Comparison of density, transverse speed of sound and elastic constant C11 across crystals of space group P-6m2

The table below lists the density, transverse speed of sound and elastic constant C11 of 13 crystals of space group P-6m2, as calculated with r2SCAN in the unnamed code.

\begin{tabular}{lrrr}
\hline
crystal & density (g/cm³) & transverse speed of sound (km/s) & C11 (GPa) \\
\hline
Ta2VN3 & 12.478 & 4.509 & 658 \\
TaMo3N4 & 10.688 & 4.704 & 634 \\
HfTaNb2N4 & 11.501 & 4.176 & 610 \\
ZrNb3N4 & 8.069 & 4.894 & 584 \\
ZrTaN2 & 11.092 & 3.966 & 569 \\
HfTi2NbN4 & 8.493 & 4.341 & 561 \\
Zr2HfTaN4 & 10.769 & 3.957 & 548 \\
Zr3HfN4 & 8.831 & 4.264 & 514 \\
NbCo6Mo & 9.873 & 3.775 & 472 \\
TiTaCo6 & 10.583 & 3.460 & 425 \\
Cr3Ge2 & 7.314 & 3.196 & 306 \\
SiSn & 4.489 & 3.037 & 127 \\
RbSr2AsBr2 & 3.857 & 1.911 & 45 \\
\hline
\end{tabular}

A tendency can be seen in the table: where the transverse speed of sound is higher, the elastic constant C11 is usually higher too. If ZrNb3N4 is compared with Ta2VN3, the tendency is seen to be reversed. The transverse speed of sound of ZrNb3N4 (4.894 km/s) is higher than that of Ta2VN3 (4.509 km/s), whereas its elastic constant C11 (584 GPa) is lower than that of Ta2VN3 (658 GPa). The transverse speed of sound ranges from 1.911 km/s for RbSr2AsBr2 to 4.894 km/s for ZrNb3N4.